Collected here are the effective electron mass and minimum direct gap of 6 crystals of four elements, as obtained from r2SCAN+rVV10 calculations in VASP 6.6.1. Prior to the calculations reported here, each structure was relaxed with PBE. The mean atomic mass follows from the chemical formula alone and is not a result of the calculations.

```
crystal     structure  electron mass (mₑ)  minimum direct gap (eV)  mean atomic mass (u)
NaLaW2O8          I-4                1.80                      4.5                    55
YMg2PO6            Cc                0.45                      4.2                    26
LaScAl2O6       I-42m                1.31                      3.5                    33
ScAlGa2N4          Pm                0.26                      3.1                    33
SrScCuS3         Cmcm                0.76                      1.3                    49
MgCd2Te2Se       P3m1                0.12                      0.9                    97
```

In most cases, a crystal with a larger effective electron mass also has a larger minimum direct gap. Against this trend, LaScAl2O6 has a larger effective electron mass than YMg2PO6 (1.31 mₑ and 0.45 mₑ), but a minimum direct gap that is smaller, 3.5 eV as opposed to 4.2 eV. A mean effective electron mass of 1.19 mₑ is found for the 3 crystals that contain oxygen, compared with 0.38 mₑ for the others. Among these crystals, the largest effective electron mass belongs to NaLaW2O8 (1.80 mₑ) and the smallest effective electron mass to MgCd2Te2Se (0.12 mₑ).